# Calculated density, lattice parameter c, band gap and mean nearest-neighbour distance of crystals of space group Cmm2 that contain phosphorus

This table covers 6 crystals of space group Cmm2 that contain phosphorus. For each crystal it gives the density, lattice parameter c, band gap and mean nearest-neighbour distance. The values come from calculations with PBE in VASP.

```
crystal,density (g/cm³),c (Å),band gap (eV),mean nearest-neighbour distance (Å)
Ga2In2AsP3,4.59,5.823,0.4,2.466
AlIn3P2N2,4.99,5.338,0.0,2.177
Ga2In2SbP3,4.70,5.948,0.0,2.502
Y3ZnTlAs2P2,4.39,6.560,1.0,2.665
Al2In2AsP3,3.89,5.789,1.2,2.458
In4As3P,5.15,6.129,0.0,2.632
```

Y3ZnTlAs2P2 has the largest mean nearest-neighbour distance, with 2.665 Å. AlIn3P2N2 has the smallest, with 2.177 Å. Rank the crystals by mean nearest-neighbour distance. The ranking by lattice parameter c is identical.